We calculate the formation energies of 14 crystals that contain tungsten with PBE+D3(BJ), running VASP 6.6.1, and collect the results in this table. We derive the mean atomic mass from the chemical formula, not from the calculations.

| crystal | mean atomic mass (u) | formation energy (eV/atom) |
|---|---|---|
| HfTaW2S8 (P-6m2) | 81.97 | -1.083 |
| TaWMo2Se8 (Cm) | 99.04 | -0.673 |
| WSe3 (P-42_1m) | 105.19 | 0.293 |
| HfW3S8 (P-6m2) | 82.21 | -1.021 |
| W2Mo2Se5S3 (P3m1) | 87.55 | -0.739 |
| TiWSe2S2 (Cm) | 75.63 | -0.897 |
| NbWTe2S2 (R3m) | 99.34 | -0.617 |
| Re2W2TeSe3S4 (Pm) | 102.74 | -0.444 |
| Nb2W2Se5S3 (Pm) | 87.04 | -0.825 |
| ZrWTeS3 (P3m1) | 83.14 | -0.912 |
| TiW3Se7S (P3m1) | 98.69 | -0.696 |
| HfWMo2Se8 (Pmm2) | 98.83 | -0.707 |
| NbW3Te2Se6 (Pm) | 114.45 | -0.498 |
| ReW2MoS8 (P3m1) | 75.53 | -0.815 |

The mean atomic mass and the formation energy tend to rise together: a higher mean atomic mass usually comes with a higher formation energy. HfW3S8 and ReW2MoS8 run against this tendency: HfW3S8 has the higher mean atomic mass (82.21 u against 75.53 u), yet its formation energy is lower (-1.021 eV/atom against -0.815 eV/atom).